Calculations with r2SCAN in VASP 6.6.1 were carried out for 10 crystals that contain tantalum, and the resulting volume per atom and density are collected below.

```
crystal,volume per atom (Å³),density (g/cm³)
Ti2TaN3 (Cm),10.15,8.693
TaNbVC3 (P-3m1),10.49,9.522
Ta2RuN3 (P-6),11.34,12.330
TaAlO4 (I-4m2),11.45,6.575
TaWSi2C4 (P3m1),11.93,8.158
TaAlPb2O6 (Fm-3m),12.09,9.864
TaC (zinc blende),13.98,11.460
HfTa3Al2C2 (P3m1),14.74,11.252
NaTaSO2 (P4/mmm),15.31,5.815
TaWSiGe (Pmm2),15.88,12.171
```

The highest density in the table is found for Ta2RuN3 (12.330 g/cm³), the lowest for NaTaSO2 (5.815 g/cm³). For the crystals listed, the volume per atom shows no clear dependence on the density. Density is obtained as the mean atomic mass divided by the volume per atom. With mass in u and volume in Å³, the result is multiplied by 1.6605 to give g/cm³.